Here we look at 10 films with (110) faces that contain oxygen. For each one, the band gap and mean nearest-neighbour distance were computed with r2SCAN, using the unnamed code, and the results are collected in the table.

| crystal | crystal structure | film | band gap (eV) | mean nearest-neighbour distance (Å) |
|---|---|---|---|---|
| Y2Si2O7(110) | C2/m | 16.3 Å | 4.9 | 1.7352 |
| V2Cd2O7(110) | C2/m | 5.5 Å | 3.1 | 1.7920 |
| MgVO3(110) | Cmcm | 14.0 Å | 1.4 | 1.7934 |
| MgSiO3(110) | Cmcm | 10.3 Å | 4.1 | 1.7995 |
| In2Ge2O7(110) | C2/m | 15.7 Å | 2.4 | 1.8171 |
| AuO(110) | P2_1/c | 14.0 Å | 0.0 | 2.0112 |
| Hf2SeO3(110) | – | 11 Å, Se at the surface | 0.0 | 2.1226 |
| SrZn2CdO4(110) | – | 9 Å, Sr at the surface | 0.4 | 2.1475 |
| PaSO(110) | half-Heusler | 8.4 Å | 0.0 | 2.2911 |
| K2O(110) | antifluorite | 4.5 Å | 1.2 | 2.5603 |

As a rough rule, crystals with a larger mean nearest-neighbour distance tend to have a smaller band gap. The trend breaks for K2O(110) and AuO(110): K2O(110) has a larger mean nearest-neighbour distance (2.5603 Å, against 2.0112 Å for AuO(110)), but the band gap of K2O(110) is larger, at 1.2 eV against 0.0 eV.